The table gives calculated values of the heat capacity at 300 K, entropy at 298 K, volume per atom and shear modulus for 17 crystals of two elements. The calculations were done in VASP with LDA.

```
crystal               isobaric heat capacity at 300 K (J/(K·mol of atoms))  entropy at 298 K (J/(K·mol of atoms))  volume per atom (Å³)  shear modulus (GPa)
CaLa (P4/mmm)                                                        25.61                                     52                34.964                12.15
CdSe (zinc blende)                                                   24.01                                     42                27.335                16.27
SrCl2 (fluorite)                                                     24.60                                     36                26.348                16.59
SrS (rock salt)                                                      23.91                                     33                25.861                36.96
CdS (zinc blende)                                                    23.02                                     36                24.050                18.35
YAg (CsCl type)                                                      25.38                                     47                22.235                33.26
ZnSe (wurtzite)                                                      23.67                                     36                21.729                30.30
Mg2Si (antifluorite)                                                 22.77                                     25                20.525                47.52
MgHg (CsCl type)                                                     25.42                                     45                19.558                15.62
AgCl (rock salt)                                                     25.16                                     45                19.234                 8.79
ZnS (zinc blende)                                                    22.41                                     29                18.678                36.93
BAs (zinc blende)                                                    17.02                                     16                13.384               132.10
AlRh (CsCl type)                                                     22.61                                     25                12.883               103.22
Be5Pt (F-43m)                                                        16.93                                     14                 8.544               175.92
AlB2 (P6/mmm)                                                        15.97                                     12                 8.299               146.73
Be5Co (F-43m)                                                        17.04                                     12                 7.675               146.76
Li2O (antifluorite)                                                  17.23                                     11                 7.610                78.08
```

Of the crystals in the table, Be5Pt has the highest shear modulus, at 175.92 GPa, and AgCl has the lowest shear modulus, at 8.79 GPa. In most cases, a crystal with a higher heat capacity at 300 K has a lower shear modulus. YAg departs from this tendency: its heat capacity at 300 K is higher than that of CdSe (25.38 J/(K·mol of atoms) against 24.01 J/(K·mol of atoms)), yet its shear modulus is higher (33.26 GPa against 16.27 GPa). With 17.04 J/(K·mol of atoms) and 17.23 J/(K·mol of atoms), Be5Co and Li2O are very close in heat capacity at 300 K. Their shear modulus, however, is 146.76 GPa for Be5Co and 78.08 GPa for Li2O.